Below are mean nearest-neighbour distances for 17 crystals that contain indium. The values were computed with PBEsol, using Quantum ESPRESSO. Mean atomic mass: from the formula, not from the calculations.

\begin{tabular}{lrrr}
\hline
crystal & structure & mean atomic mass (u) & mean nearest-neighbour distance (Å) \\
\hline
InAu2 & P6\_3/mmc & 170 & 2.775 \\
In2PbP2 & Cmcm & 100 & 2.573 \\
Nb6InSn & P-4m2 & 99 & 2.691 \\
In4CdAs4S & R3m & 90 & 2.592 \\
AlIn4SbAs3P & P1 & 86 & 2.530 \\
In3AsPN & P3m1 & 77 & 2.372 \\
InBAs2 & P3m1 & 69 & 2.227 \\
Ga4In2As3P3 & Cm & 69 & 2.424 \\
Ba2In2O5 & Pmm2 & 65 & 2.200 \\
InCuO & Cmme & 65 & 1.988 \\
InN & wurtzite & 64 & 2.152 \\
AlIn7AsN7 & Pm & 63 & 2.117 \\
Al2GaInSbAsP2 & Cm & 62 & 2.460 \\
Co3InN & Pm-3m & 61 & 2.054 \\
AlGaIn2N4 & Pc & 48 & 1.974 \\
InAlN2 & Cm & 42 & 1.960 \\
ScAl2InN4 & Imma & 34 & 2.109 \\
\hline
\end{tabular}

- Crystals with a larger mean nearest-neighbour distance mostly have a higher mean atomic mass as well.
- One exception: Al2GaInSbAsP2, with mean nearest-neighbour distance 2.460 Å, has a mean atomic mass of 62 u, while Ba2In2O5, with mean nearest-neighbour distance 2.200 Å, has 65 u. So Al2GaInSbAsP2 has the larger mean nearest-neighbour distance but its mean atomic mass is lower.
- Likewise, AlIn7AsN7 has a larger mean nearest-neighbour distance than InCuO (2.117 Å against 1.988 Å) and still a lower mean atomic mass (63 u against 65 u).

Some of these crystals exist only on paper. The calculations do not show whether each can be made.